### Density and elastic constant C44 across crystals that contain holmium

The numbers in this table are calculated, not measured: density and elastic constant C44 for 6 crystals that contain holmium, from MACE-MPA-0 runs in MACE. The mean atomic mass is not a calculated result. It follows directly from the formula.

| crystal | structure | density (g/cm³) | C44 (GPa) | mean atomic mass (u) |
|---|---|---|---|---|
| HoOs2Ge2 | I4/mmm | 12.7 | 49 | 138.13 |
| HoIr2Sn2 | I4/mmm | 12.3 | 38 | 157.36 |
| HoOs2Sn2 | I4/mmm | 12.0 | 36 | 156.56 |
| HoB2 | P6/mmm | 8.8 | 133 | 62.18 |
| HoGa3Cd2Co | P-4m2 | 8.0 | 43 | 93.98 |
| HoScSb2 | R-3m | 6.9 | 52 | 113.35 |

There is a general tendency for a higher mean atomic mass to come with a lower elastic constant C44. HoOs2Ge2 and HoGa3Cd2Co don't fit this. The mean atomic mass of HoOs2Ge2 is higher (138.13 u vs. 93.98 u), but its elastic constant C44 of 49 GPa is higher than the 43 GPa of HoGa3Cd2Co. The elastic constant C44 runs from 36 GPa for HoOs2Sn2 up to 133 GPa for HoB2.